Here we look at 9 crystals that contain vanadium. For each of them the table gives the volume per atom and maximum zone-centre phonon frequency without LO shift, calculated with PET-MAD-S 1.6 in UPET 0.3.1.

```
crystal	structure	volume per atom (Å³)	max. phonon at Γ, no LO shift (cm⁻¹)
HfNb2V2N5	R3m	10.18	612
TaNbVN3	P-6	10.75	709
V3Si4As2	C222	13.19	440
V3Ir	Pm-3n	13.42	337
TaVSi2	Cmmm	14.34	399
TiV	Pmmn	15.11	250
V4Au5	I4/mmm	15.78	291
Zr2TiVSi4	Pmmm	15.87	376
Ta3VSe10	Cm	29.48	293
```

If we compare the volume per atom with the maximum zone-centre phonon frequency without LO shift, we see a general tendency for a larger volume per atom to come with a lower maximum zone-centre phonon frequency without LO shift. Zr2TiVSi4 and TiV are one example that goes against this tendency. Zr2TiVSi4 has the larger volume per atom (15.87 Å³ against 15.11 Å³), but its maximum zone-centre phonon frequency without LO shift is higher: 376 cm⁻¹ against 250 cm⁻¹. The maximum zone-centre phonon frequency without LO shift ranges from 250 cm⁻¹ for TiV to 709 cm⁻¹ for TaNbVN3.